The table below contains 9 crystals of space group R-3m. For each of them it gives the Poisson's ratio, Debye temperature and band gap, which were calculated with rev-vdW-DF2 using CP2K.

| crystal | Poisson's ratio | elastic Debye temperature (K) | band gap (eV) |
|---|---|---|---|
| SrHfN2 | 0.20 | 507.3 | 0.269 |
| SrZrN2 | 0.21 | 589.6 | 0.197 |
| ZrTaC2 | 0.21 | 643.2 | 0.000 |
| CaHfAs2 | 0.22 | 319.6 | 0.000 |
| CsSr4 | 0.26 | 115.7 | 0.000 |
| MgAl | 0.28 | 408.1 | 0.000 |
| ScGaN2 | 0.29 | 631.2 | 1.496 |
| YAlN2 | 0.30 | 606.3 | 0.674 |
| Ga2Te2Se | 0.37 | 159.1 | 0.000 |

The Poisson's ratio ranges from 0.20 for SrHfN2 to 0.37 for Ga2Te2Se. Comparing the Poisson's ratio with the Debye temperature across the table, no clear pattern appears. If the table is split into the 3 crystals that contain strontium and the rest, the mean Poisson's ratio is 0.22 for the first group and 0.28 for the second.